### Density and bulk modulus of crystals of space group P4/mmm

The table lists the density and bulk modulus of 15 crystals of space group P4/mmm. All values were calculated with WC in SIESTA.

| crystal | density (g/cm³) | bulk modulus (GPa) |
|---|---|---|
| CaCuS2 | 3.6 | 71 |
| SrCaPI | 3.9 | 41 |
| CsPbBr2Cl | 4.5 | 24 |
| Na2HgSI | 4.5 | 23 |
| BaCa2PbSe | 4.6 | 33 |
| CaCuSe2 | 4.9 | 59 |
| YScN2 | 5.2 | 179 |
| Cs2AuBiBr6 | 5.3 | 27 |
| SrCa2PbO | 5.4 | 55 |
| ScInN2 | 6.4 | 189 |
| Pb2SeS | 7.9 | 56 |
| LuYN2 | 8.8 | 174 |
| ZrTaC2 | 10.4 | 292 |
| Hf2CN | 13.4 | 275 |
| PdPt | 16.9 | 253 |

A higher bulk modulus tended to go with a higher density in this table. An example that did not follow was CaCuS2 against Cs2AuBiBr6. The bulk modulus was 71 GPa for CaCuS2 and 27 GPa for Cs2AuBiBr6, yet the density of CaCuS2 (3.6 g/cm³) was lower than that of Cs2AuBiBr6 (5.3 g/cm³). The bulk modulus was highest for ZrTaC2 and lowest for Na2HgSI, with values of 292 GPa and 23 GPa. Of the crystals in the table, 4 contain nitrogen. Their mean bulk modulus was 204 GPa, against 85 GPa for the others.

These calculations did not show whether all of these crystals can be made, and some of them exist only on paper.